The table below lists the minimum direct gaps of 13 crystals that contain silicon, calculated with SCAN in VASP. The atomic positions and cell shapes had already been relaxed with PBEsol, not with the method used for these calculations. Mean atomic masses were not computed in this study but derived from the formulas.

```json
[
  {"crystal": "Ru4Si3Ge (R3)", "minimum direct gap (eV)": 0.4, "mean atomic mass (u)": 70.15},
  {"crystal": "Si3Ge3SnC (Cm)", "minimum direct gap (eV)": 0.4, "mean atomic mass (u)": 54.11},
  {"crystal": "CdSiO3 (Cm)", "minimum direct gap (eV)": 1.2, "mean atomic mass (u)": 37.70},
  {"crystal": "Si4Ge (R3m)", "minimum direct gap (eV)": 1.6, "mean atomic mass (u)": 36.99},
  {"crystal": "SiGeSnO6 (P2)", "minimum direct gap (eV)": 3.4, "mean atomic mass (u)": 35.05},
  {"crystal": "Ge2SiN4 (P2_1/m)", "minimum direct gap (eV)": 3.3, "mean atomic mass (u)": 32.77},
  {"crystal": "ZrSiO4 (F-43m)", "minimum direct gap (eV)": 5.4, "mean atomic mass (u)": 30.55},
  {"crystal": "NaInSi2O6 (C2/c)", "minimum direct gap (eV)": 4.5, "mean atomic mass (u)": 29.00},
  {"crystal": "ZrSi2O6 (C2)", "minimum direct gap (eV)": 6.0, "mean atomic mass (u)": 27.04},
  {"crystal": "TiSiO4 (Pmc2_1)", "minimum direct gap (eV)": 4.2, "mean atomic mass (u)": 23.32},
  {"crystal": "SiO2 (P4_32_12)", "minimum direct gap (eV)": 6.1, "mean atomic mass (u)": 20.03},
  {"crystal": "CaLi2SiO4 (I-42m)", "minimum direct gap (eV)": 6.6, "mean atomic mass (u)": 18.25},
  {"crystal": "SiC7 (P3m1)", "minimum direct gap (eV)": 3.5, "mean atomic mass (u)": 14.02}
]
```

There is a general trend for the mean atomic mass to fall as the minimum direct gap rises, although it does not hold for every crystal. Compare ZrSi2O6 and SiC7. The minimum direct gap of ZrSi2O6 (6.0 eV) is larger than that of SiC7 (3.5 eV), but the mean atomic mass of ZrSi2O6 (27.04 u) is higher than that of SiC7 (14.02 u).